VASP calculations at the PBE level supplied the density and mean nearest-neighbour distance of the 17 crystals that contain hafnium collected here. One column stands apart: the mean atomic mass follows from the composition, not from the calculations.

| crystal | structure | density (g/cm³) | mean atomic mass (u) | mean nearest-neighbour distance (Å) |
|---|---|---|---|---|
| MgHfHg6 | P-6m2 | 13.093 | 176 | 3.0547 |
| HfRhSb | half-Heusler | 10.254 | 134 | 2.7678 |
| ZrHfW2Si2 | P-62m | 11.462 | 116 | 2.6317 |
| Hf2TiMoSi4 | Pm | 8.014 | 77 | 2.5231 |
| Hf2Ta3C5 | R-3m | 13.610 | 96 | 2.2610 |
| HfTaC2 | Pm | 13.469 | 96 | 2.2610 |
| HfTa2CN2 | P3m1 | 14.251 | 97 | 2.2211 |
| Hf2TiPb3O9 | P4/mmm | 9.420 | 78 | 2.1860 |
| HfPbO2F2 | R3m | 8.902 | 76 | 2.1802 |
| HfTiN2 | C2/m | 9.815 | 64 | 2.1591 |
| Ba4ZrHfTi2O12 | Amm2 | 6.439 | 55 | 2.1562 |
| HfNbAl4C6 | C2/m | 5.878 | 38 | 2.1538 |
| MgHfN2 | I-42d | 6.725 | 58 | 2.0812 |
| CaSc2HfO6 | R32 | 5.343 | 40 | 2.0380 |
| HfTiO4 | Cmmm | 6.881 | 48 | 2.0024 |
| HfTi3O8 | Immm | 5.569 | 38 | 1.9747 |
| HfVH4 | R-3m | 8.431 | 39 | 1.8922 |

At the top stands HfTa2CN2, whose density of 14.251 g/cm³ is the highest in the table. At the other end lies CaSc2HfO6, at 5.343 g/cm³. A higher mean atomic mass generally goes with a higher density here, although individual crystals may not follow it. One pair that goes against it is HfRhSb and Hf2Ta3C5. Although HfRhSb has the higher mean atomic mass, 134 u compared with 96 u, its density of 10.254 g/cm³ is lower than the 13.610 g/cm³ of Hf2Ta3C5. HfRhSb is the less dense of the two even though its atoms are heavier. The reason is that they take up more room, 21.8 Å³ per atom against 11.7 Å³ for Hf2Ta3C5. Density is mean atomic mass divided by volume per atom, so the larger volume outweighs the greater mass. Comparing MgHfHg6 with HfTa2CN2 gives one more exception. The higher mean atomic mass belongs to MgHfHg6, at 176 u against 97 u, but its density of 13.093 g/cm³ is still lower than the 14.251 g/cm³ of HfTa2CN2. Density is mean atomic mass over volume per atom. For MgHfHg6 the volume term wins: its atoms take up 22.3 Å³ each against 11.3 Å³ for HfTa2CN2, which more than offsets their greater mass and makes it the less dense of the two.